## Table of minimum direct gap and effective electron mass for crystals that contain magnesium

Below are calculated values of the minimum direct gap and effective electron mass for 6 crystals that contain magnesium. The method is PBEsol+U, and the program is VASP 6.6.1. The crystal structures had been relaxed with PBEsol before these calculations.

| crystal | minimum direct gap (eV) | electron mass (mₑ) |
|---|---|---|
| MgZn2CdS4 (P3m1) | 1.8 | 0.189 |
| Mg3Zn2CdSe3S3 (P31m) | 1.9 | 0.158 |
| Mg3Zn2CdO6 (Cm) | 1.7 | 0.269 |
| MgTiO3 (Imma) | 2.5 | 0.937 |
| MgZnHgTe3 (Imm2) | 0.7 | 0.072 |
| MgCd3SeS3 (R3m) | 1.3 | 0.144 |

Most crystals with a larger effective electron mass also have a larger minimum direct gap. The rule is not strict. The tendency fails for Mg3Zn2CdO6 and Mg3Zn2CdSe3S3. Of the two, Mg3Zn2CdO6 has the larger effective electron mass, with 0.269 mₑ against 0.158 mₑ. But the minimum direct gap of Mg3Zn2CdO6 is smaller: 1.7 eV against 1.9 eV.